## Computed effective hole mass, formation energy and minimum direct gap of crystals of space group Cm that contain nitrogen

All values in this table were calculated with PBEsol, using VASP. It covers the effective hole mass, formation energy and minimum direct gap of 10 crystals of space group Cm that contain nitrogen.

| crystal | hole mass (mₑ) | formation energy (eV/atom) | minimum direct gap (eV) |
|---|---|---|---|
| AlGa3InN5 | 0.58 | −0.2895 | 1.42 |
| YGa5N6 | 1.41 | −0.6994 | 1.78 |
| Sc4In3N7 | 0.48 | −1.0866 | 1.71 |
| Y2Al3GaN6 | 1.37 | −1.2632 | 2.49 |
| YScAl4N6 | 1.48 | −1.5537 | 2.69 |
| YAl3In2N6 | 1.35 | −0.9456 | 1.58 |
| ScIn5N6 | 0.24 | −0.3129 | 0.43 |
| Sc5GaIn2N8 | 0.76 | −1.2446 | 1.02 |
| LuY3Si6N8O6 | 1.48 | −2.2140 | 3.31 |
| AlGa2B3N6 | 0.63 | −0.7596 | 3.68 |

A larger effective hole mass mostly went together with a lower formation energy. The trend did not hold for YGa5N6 compared with Sc4In3N7. Although YGa5N6 had the larger effective hole mass (1.41 mₑ versus 0.48 mₑ), its formation energy (−0.6994 eV/atom) was higher than that of Sc4In3N7 (−1.0866 eV/atom).

AlGa3InN5 came out with the highest formation energy, −0.2895 eV/atom. At the other end, LuY3Si6N8O6 gave −2.2140 eV/atom. Of the entries, 5 contain yttrium. Their mean formation energy was −1.3352 eV/atom, against −0.7386 eV/atom for the others.